What follows is a table of densities for 8 crystals that contain sulfur, computed with vdW-DF in VASP 6.6.1. The column for mean atomic mass doesn't depend on the calculations at all, only on the formula.

| crystal | mean atomic mass (u) | density (g/cm³) |
|---|---|---|
| PbS (rock salt) | 120 | 7.0 |
| HgS (zinc blende) | 116 | 6.7 |
| HfS2 (CdI2 type) | 81 | 5.5 |
| CdS (wurtzite) | 72 | 4.4 |
| BaS (rock salt) | 85 | 4.0 |
| SnS2 (CdI2 type) | 61 | 4.0 |
| ZnS (wurtzite) | 49 | 3.8 |
| ScS (rock salt) | 39 | 3.4 |

The highest density in the table belongs to PbS at 7.0 g/cm³, and the lowest to ScS at 3.4 g/cm³. By and large, the density is higher for crystals whose mean atomic mass is higher. Against the tendency, BaS and CdS stand the other way round in density: BaS has the higher mean atomic mass (85 u vs. 72 u), but a density of 4.0 g/cm³, which is lower than 4.4 g/cm³. The reason BaS is less dense than CdS despite its heavier atoms is the volume per atom, 34.8 Å³ for BaS against 27.5 Å³ for CdS. Since density is mass divided by that volume, the larger volume wins.